### Calculated shear modulus, formation energy and band gap of crystals that contain iodine

The table lists the shear modulus, formation energy and band gap of 7 crystals that contain iodine, calculated with PBEsol in GPAW. The column for the mean atomic mass is derived from the chemical formula of each crystal.

| crystal | structure | mean atomic mass (u) | shear modulus (GPa) | formation energy (eV/atom) | band gap (eV) |
|---|---|---|---|---|---|
| NaAg3I4 | P-43m | 106.78 | 4 | −0.59 | 1.69 |
| KTlI2 | P-3m1 | 124.32 | 6 | −1.17 | 2.76 |
| KI | rock salt | 83.00 | 6 | −1.64 | 3.90 |
| CuAg3I4 | P-43m | 111.84 | 8 | −0.32 | 1.05 |
| In2IBr | Amm2 | 109.11 | 10 | −0.65 | 0.65 |
| MgScSe2I | P2/m | 70.82 | 13 | −1.14 | 1.04 |
| Ag2PbAsI | P3m1 | 124.95 | 14 | −0.11 | 0.33 |

At the upper end of the range of shear modulus lies Ag2PbAsI with 14 GPa. At the lower end lies NaAg3I4 with 4 GPa. For most crystals in the table, a higher shear modulus is accompanied by a smaller band gap. An exception to this tendency is KI: its shear modulus is higher than that of NaAg3I4 (6 GPa against 4 GPa), yet its band gap is larger (3.90 eV against 1.69 eV).